# Mean nearest-neighbour distance and density of crystals of space group Pmmm

Below are 10 crystals of space group Pmmm with their mean nearest-neighbour distance and density, calculated with MACE-MPA-0 using MACE 0.3.16. The mean atomic mass is set by the formula alone, not by the calculations.

| crystal | mean nearest-neighbour distance (Å) | mean atomic mass (u) | density (g/cm³) |
|---|---|---|---|
| Ni2AuIr | 2.58 | 127 | 15.4 |
| Nb2GaRh | 2.75 | 90 | 9.2 |
| Y3InN4 | 2.42 | 55 | 6.3 |
| Nb2CN | 2.20 | 53 | 7.9 |
| W3SO12 | 1.82 | 48 | 6.2 |
| SrCaHfMnO6 | 2.12 | 46 | 6.0 |
| NaMgHBr2 | 2.50 | 42 | 3.2 |
| SrCaZrMnO6 | 2.13 | 37 | 4.8 |
| SrCaTiMnO6 | 2.08 | 33 | 4.7 |
| SiGe3O8 | 1.86 | 31 | 5.6 |

Crystals with a higher mean atomic mass tend to have a larger mean nearest-neighbour distance as well. W3SO12 and SrCaZrMnO6 are an exception. W3SO12 has a higher mean atomic mass than SrCaZrMnO6 (48 u and 37 u), but a smaller mean nearest-neighbour distance (1.82 Å and 2.13 Å). Nb2GaRh has the largest mean nearest-neighbour distance in the table, at 2.75 Å. W3SO12 has the smallest mean nearest-neighbour distance, at 1.82 Å.